So far, 10 crystals of three elements have been calculated with LDA in GPAW 26.7.0, and their elastic constant C11 and effective electron mass are listed in the table.

| crystal | structure | C11 (GPa) | electron mass (mₑ) |
|---|---|---|---|
| TiSiC2 | P-4m2 | 373.4 | 0.494 |
| TiCoAs | half-Heusler | 324.2 | 0.985 |
| HfPtSi | half-Heusler | 255.5 | 1.040 |
| SrCdO2 | R-3m | 189.9 | 0.269 |
| MgH2O2 | P-3m1 | 185.8 | 0.428 |
| Mg2SnS3 | P-3m1 | 123.5 | 0.365 |
| Al3GaSb4 | P-4m2 | 104.9 | 0.143 |
| ScAlSe3 | P3m1 | 99.0 | 0.527 |
| In4AsP3 | I-42m | 97.5 | 0.028 |
| MgHgS2 | P3m1 | 87.7 | 0.112 |

For elastic constant C11, the range runs from 87.7 GPa for MgHgS2 up to 373.4 GPa for TiSiC2. Where the elastic constant C11 is higher, the effective electron mass is usually larger too.

Against this trend, SrCdO2 has a higher elastic constant C11 than ScAlSe3 (189.9 GPa and 99.0 GPa), but its effective electron mass of 0.269 mₑ is smaller than the 0.527 mₑ of ScAlSe3. For ScAlSe3 and In4AsP3, the elastic constant C11 is about the same (99.0 GPa, 97.5 GPa), while the effective electron mass differs clearly (0.527 mₑ, 0.028 mₑ).